Here are 13 point defects in crystals that contain carbon. For each I give the maximum shift of a host atom and defect formation energy as I calculated them at the SevenNet-l3i5+D3(BJ) level with SevenNet.

```
crystal,crystal structure,defect,max. shift of a host atom (Å),defect formation energy (eV)
Si4SnC5,Cm,"F interstitial, cell of 31 atoms",0.12,0.4
KCaCO3F,P-6m2,"K vacancy, cell of 27 atoms",0.27,4.4
ZrSnC2,P3m1,"Zr vacancy (site 3 of 4), cell of 47 atoms",0.92,7.6
Ti2Si3C5,R3m,"Ti vacancy (site 1 of 2), cell of 39 atoms",0.15,6.1
SiC,I-4m2,"C-on-Si antisite, +1% biaxial strain in the (001) plane, cell of 32 atoms",0.18,5.0
HfSiC2,R3m,"Si vacancy, cell of 27 atoms",0.70,5.9
Al2CS,Cm,"Al vacancy (3-fold site), −1.6% biaxial strain in the (11-20) plane, cell of 31 atoms",0.80,6.7
Be3CS,P3m1,"Be vacancy (6-fold site), −1.2% biaxial strain in the (0001) plane, cell of 34 atoms",1.56,1.1
Si5SnC6,P31m,"C vacancy (site 2 of 3), cell of 35 atoms",0.04,3.4
GeSiC2,P3m1,"Si interstitial, cell of 37 atoms",0.17,4.6
Si6GeC5,P31m,"Ge-on-C antisite (site 1 of 2), cell of 36 atoms",0.41,3.5
Si3SnC4,P3m1,"Sn-on-Si antisite (site 1 of 3), cell of 32 atoms",0.20,2.5
SrC2,I4/mmm,"C vacancy, cell of 23 atoms",0.60,3.0
```

The spread in defect formation energy is set by the Zr vacancy in ZrSnC2, at 7.6 eV, and the F interstitial in Si4SnC5, at 0.4 eV. I can't find any clear relation between maximum shift of a host atom and defect formation energy in this table.